Here we look at 8 crystals that contain strontium. For each one, the table gives the transverse speed of sound, longitudinal speed of sound, Young's modulus and formation energy as calculated with MACE-MPA-0 using MACE 0.3.16.

| crystal | structure | transverse speed of sound (km/s) | longitudinal speed of sound (km/s) | Young's modulus (GPa) | formation energy (eV/atom) |
|---|---|---|---|---|---|
| Ba2Sr7 | P-3m1 | 1.2 | 2.401 | 11.3 | 0.0084 |
| SrAg4P2 | R-3m | 1.7 | 3.667 | 54.1 | -0.2686 |
| Ba2Sr2Si5Sn3 | Cm | 2.2 | 4.002 | 57.1 | -0.3679 |
| Sr4As2O | I4/mmm | 2.6 | 4.442 | 72.0 | -1.6504 |
| Sr2LaTaP4 | C2/m | 2.7 | 4.697 | 94.0 | -1.0270 |
| BaSr2Sn3O9 | P-3m1 | 3.5 | 6.183 | 200.8 | -2.3351 |
| SrHfAl2O6 | P4/mmm | 4.0 | 6.981 | 269.6 | -3.0518 |
| BaSrZrTiO6 | Pmmm | 4.0 | 7.080 | 224.8 | -3.2943 |

One trend stands out: when the longitudinal speed of sound is higher, the formation energy is in most cases lower. Looking closely, Sr2LaTaP4 and Sr4As2O do not fit the pattern. The longitudinal speed of sound is 4.697 km/s for Sr2LaTaP4 and 4.442 km/s for Sr4As2O, while the formation energy is -1.0270 eV/atom for Sr2LaTaP4 and -1.6504 eV/atom for Sr4As2O, so the formation energy of Sr2LaTaP4 is higher.

Calculations of this kind do not tell us whether all of these crystals can be made, and some of them exist only on paper.